The table lists change in volume per atom and distance to the site's neighbours for 12 point defects in crystals that contain indium. All values were calculated at the PET-OMat-S level with UPET 0.3.1.

```
crystal       crystal structure                      defect  change in volume (%)  mean distance to neighbours (Å)
AlIn7N8                      Pm  Ga-doped, cell of 32 atoms                 -1.93                             2.01
YAlGaInO6                    R3  Zn-doped, cell of 40 atoms                 -1.13                             2.22
GaIn3P4                     R3m  Si-doped, cell of 32 atoms                 -0.20                             2.37
GaInCdSe4                   I-4  Zn-doped, cell of 35 atoms                  0.05                             2.49
GaIn4As5                    R3m   P-doped, cell of 40 atoms                 -0.55                             2.55
In3SbP2                    P3m1  Si-doped, cell of 24 atoms                 -2.53                             2.59
In4As3P                     R3m   S-doped, cell of 32 atoms                 -0.02                             2.71
AlGaIn2As2P2               Fmm2  Pb-doped, cell of 32 atoms                  2.54                             2.72
Mg2InAgS4                 I-42m                       5% Bi                  2.23                             2.83
AlGa2In2Sb5                Imm2  Cd-doped, cell of 30 atoms                  0.91                             2.83
GaIn5Sb6                     Pm                      20% Sn                  1.73                             2.93
Ti2In5                   P4/mbm                      25% Zr                  2.42                             3.11
```

Of all entries, Pb-doped AlGaIn2As2P2 has the largest change in volume per atom, 2.54 %. Si-doped In3SbP2 has the smallest one, -2.53 %. Crystals with a larger change in volume per atom mostly have a larger distance to the site's neighbours as well. Compare Si-doped GaIn3P4 (change in volume per atom -0.20 %, distance to the site's neighbours 2.37 Å) with Si-doped In3SbP2 (change in volume per atom -2.53 %, distance to the site's neighbours 2.59 Å). Here the crystal with the larger change in volume per atom has the smaller distance to the site's neighbours. Another exception is Pb-doped AlGaIn2As2P2 compared with GaIn5Sb6 with 20% Sn. The larger change in volume per atom belongs to Pb-doped AlGaIn2As2P2, with 2.54 % versus 1.73 % for GaIn5Sb6 with 20% Sn. The distance to the site's neighbours of Pb-doped AlGaIn2As2P2 is still smaller, at 2.72 Å versus 2.93 Å for GaIn5Sb6 with 20% Sn.